# Crystals that contain indium: Debye temperature and elastic constant C12

Below are the Debye temperature and elastic constant C12 for 14 crystals that contain indium, calculated with PET-OMAD-S as implemented in UPET 0.3.1.

```
crystal       structure  elastic Debye temperature (K)  C12 (GPa)
Zn4InAs3         P4/mmm                         186.86       20.3
Ga2InAs2P          P3m1                         286.98       40.5
Mg2GaIn3O8         R-3m                         457.12      104.8
InCuPd2           P-6m2                         232.82      107.0
Zn3In2             R-3m                         170.61       44.2
Ga3In2AuBi6        P3m1                         118.25       28.7
InSbTe2            R-3m                         171.87       17.9
In2Se3             R-3c                         192.20       58.1
Ga3InSb3As         P3m1                         221.20       33.5
GaInB2N4           P3m1                         581.19      200.2
InBAsN              R3m                         430.23       66.7
Al3InAs4            R3m                         313.35       42.5
InPd3        Cu3Au type                         258.62      143.3
AlIn2Bi2P         I-4m2                         187.20       23.0
```

Of all the entries, GaInB2N4 shows the highest Debye temperature (581.19 K) and Ga3In2AuBi6 the lowest (118.25 K). On the whole, a higher Debye temperature goes along with a higher elastic constant C12 in this set. The trend breaks for Ga2InAs2P relative to In2Se3, where a higher Debye temperature (286.98 K rather than 192.20 K) comes with an elastic constant C12 that is lower, namely 40.5 GPa rather than 58.1 GPa.